# Results on band gap and formation energy for crystals that contain boron

So far, 8 crystals that contain boron have been calculated with r2SCAN+D3(BJ) in GPAW, and their band gap and formation energy are listed in the table. As for the mean atomic mass, it is given by the formula rather than computed.

```
crystal,mean atomic mass (u),band gap (eV),formation energy (eV/atom)
Al3B5N8 (Amm2),15.44,3.1,-0.988
B4AsPN2 (P1),22.14,0.0,-0.260
ScB7P8 (Pmm2),23.03,0.0,0.054
B4SbN3 (P-6m2),25.88,0.0,1.163
GaB3P4 (P-43m),28.26,0.6,-0.265
AlB3As2N2 (Imm2),29.66,0.3,-0.076
Na3BSe2S (Cc),38.54,2.6,-1.049
Al3B5As8 (P3m1),45.90,0.0,0.184
```

- For formation energy, the range runs from -1.049 eV/atom for Na3BSe2S up to 1.163 eV/atom for B4SbN3.
- Looking across the table, band gap tends to fall as formation energy rises, although the trend is not strict.
- For Al3B5N8 and Na3BSe2S, things go the other way: Al3B5N8 leads in formation energy with -0.988 eV/atom against -1.049 eV/atom, but its band gap is larger, at 3.1 eV compared with 2.6 eV.